Crystals that contain titanium: density and volume per atom

Below are 12 crystals that contain titanium. The density and volume per atom in the table come from rVV10 calculations run in VASP 6.6.1.

| crystal | density (g/cm³) | volume per atom (Å³) |
|---|---|---|
| TiSnTe4 (P3m1) | 5.98 | 31.34 |
| TiCdSnTe4 (R3m) | 6.01 | 31.14 |
| Ti3MoSe8 (P-6m2) | 5.36 | 22.50 |
| TiSeS (P3m1) | 4.18 | 21.06 |
| TiNbSe2S2 (P-3m1) | 4.79 | 20.96 |
| TiNb (CsCl type) | 6.62 | 17.66 |
| TiClO (Pmmn) | 3.35 | 16.39 |
| Ti4AlGaC2 (P-6m2) | 4.62 | 14.01 |
| PbTiO3 (cubic perovskite) | 8.00 | 12.58 |
| HfTi3AlN3 (P-6m2) | 6.64 | 12.23 |
| MgTiO3 (I4/mcm) | 3.71 | 10.76 |
| TiNbN2 (P4/mmm) | 6.68 | 10.49 |

I could not find a consistent link between the volume per atom and the density in these data. The density follows from two numbers, the mean atomic mass and the volume per atom. Divide the first (in u) by the second (in Å³) and multiply by 1.6605 to get g/cm³. For the 3 crystals that contain oxygen, the mean volume per atom comes to 13.24 Å³, compared with 20.15 Å³ for all other entries.